The table gives calculated values of the Fermi velocity and mean nearest-neighbour distance for 12 crystals that contain palladium. The calculations were done in VASP with r2SCAN+rVV10. The mean atomic mass is included for comparison. It is found from the formula rather than from the calculations.

| crystal | mean Fermi velocity (×10⁵ m/s) | mean nearest-neighbour distance (Å) | mean atomic mass (u) |
|---|---|---|---|
| CoPd (WC type) | 3.694 | 2.6128 | 82.68 |
| InAu2Pd (P4/mmm) | 7.394 | 2.8807 | 153.79 |
| Au3Pd (Cu3Au type) | 9.108 | 2.8675 | 174.33 |
| Zr2Pd (I4/mmm) | 4.584 | 2.8924 | 96.29 |
| InPd3 (Cu3Au type) | 3.727 | 2.8211 | 108.52 |
| FePd3 (Cu3Au type) | 3.685 | 2.7219 | 93.78 |
| TaPd2 (Immm) | 5.423 | 2.7721 | 131.26 |
| PdTe (rock salt) | 10.057 | 2.7748 | 117.01 |
| Co2Pd (I4/mmm) | 4.152 | 2.4975 | 74.76 |
| InAuPdBi (F-43m) | 5.321 | 3.0157 | 156.80 |
| Ni3Pd (R-3m) | 3.129 | 2.4679 | 70.62 |
| TaPd3 (I4/mmm) | 5.635 | 2.7503 | 125.05 |

On the whole, the mean atomic mass tends to be higher where the Fermi velocity is higher. PdTe and InAuPdBi go against this tendency. PdTe has the higher Fermi velocity of the two (10.057 ×10⁵ m/s against 5.321 ×10⁵ m/s), but its mean atomic mass (117.01 u) is lower than that of InAuPdBi (156.80 u). If the table is split, the 3 crystals that contain gold give a mean Fermi velocity of 7.274 ×10⁵ m/s, and the remaining crystals give 4.898 ×10⁵ m/s.